The table below lists the elastic constant C44, density, Debye temperature and elastic constant C33 of 8 crystals of two elements, all calculated with PET-MAD-S 1.6 in UPET 0.3.1.

```
crystal	structure	C44 (GPa)	density (g/cm³)	elastic Debye temperature (K)	C33 (GPa)
WS3	P6/mmm	18.1	4.3	336.57	196.67
InPd2	P6_3/mmc	18.8	10.8	224.04	234.97
Ge9Sn	R3m	29.7	5.3	282.98	114.53
MgAl	R-3m	31.6	2.3	458.32	110.03
Si3Sn	P3m1	33.5	3.6	389.56	165.80
VN	wurtzite	44.6	5.1	427.51	415.87
Hf6Ta	I4/mmm	66.9	13.7	188.79	88.98
NbAs	I4_1md	91.5	7.9	419.08	198.23
```

Of the crystals in the table, Hf6Ta has the highest density, 13.7 g/cm³, and MgAl has the lowest, 2.3 g/cm³. Compare the density with the Debye temperature: where the first is higher, the second is usually lower. Compare VN with Si3Sn. Although VN has the higher density of the two (5.1 g/cm³ against 3.6 g/cm³), its Debye temperature of 427.51 K is higher than the 389.56 K of Si3Sn.